### Calculated transverse speed of sound, longitudinal speed of sound, formation energy and Young's modulus across crystals that contain vanadium

Covered here: 10 crystals that contain vanadium, each with its transverse speed of sound, longitudinal speed of sound, formation energy and Young's modulus as calculated by PET-OMat-S in UPET.

<table>
<tr><th>crystal</th><th>structure</th><th>transverse speed of sound (km/s)</th><th>longitudinal speed of sound (km/s)</th><th>formation energy (eV/atom)</th><th>Young's modulus (GPa)</th></tr>
<tr><td>VPt2</td><td>Immm</td><td>2.55</td><td>4.76</td><td>−0.557</td><td>280.8</td></tr>
<tr><td>TiVW2N2</td><td>C222</td><td>2.67</td><td>5.37</td><td>−0.599</td><td>220.0</td></tr>
<tr><td>V12Si2GeSn</td><td>Fm-3</td><td>2.88</td><td>6.02</td><td>−0.323</td><td>145.9</td></tr>
<tr><td>MgVAsP</td><td>P-6m2</td><td>2.96</td><td>5.63</td><td>−0.421</td><td>101.3</td></tr>
<tr><td>Hf2VC3</td><td>Immm</td><td>3.97</td><td>6.59</td><td>−0.728</td><td>412.8</td></tr>
<tr><td>Ti3VW2N6</td><td>Amm2</td><td>4.13</td><td>7.41</td><td>−1.101</td><td>404.1</td></tr>
<tr><td>HfV2C3</td><td>Immm</td><td>4.24</td><td>7.40</td><td>−0.544</td><td>387.0</td></tr>
<tr><td>TaNb2VN4</td><td>P-6m2</td><td>4.73</td><td>7.99</td><td>−1.137</td><td>515.8</td></tr>
<tr><td>NbVC2</td><td>Imma</td><td>5.09</td><td>8.75</td><td>−0.435</td><td>435.2</td></tr>
<tr><td>TiVSi4</td><td>P2/c</td><td>5.22</td><td>8.47</td><td>−0.516</td><td>282.4</td></tr>
</table>

Among all entries, TiVSi4 shows the highest transverse speed of sound (5.22 km/s) and VPt2 the lowest (2.55 km/s). Sorting by transverse speed of sound shows a tendency: the higher the transverse speed of sound, the higher the longitudinal speed of sound, with some departures. For MgVAsP (transverse speed of sound 2.96 km/s, longitudinal speed of sound 5.63 km/s) and V12Si2GeSn (transverse speed of sound 2.88 km/s, longitudinal speed of sound 6.02 km/s), the tendency fails: the higher transverse speed of sound belongs to MgVAsP, yet its longitudinal speed of sound is lower.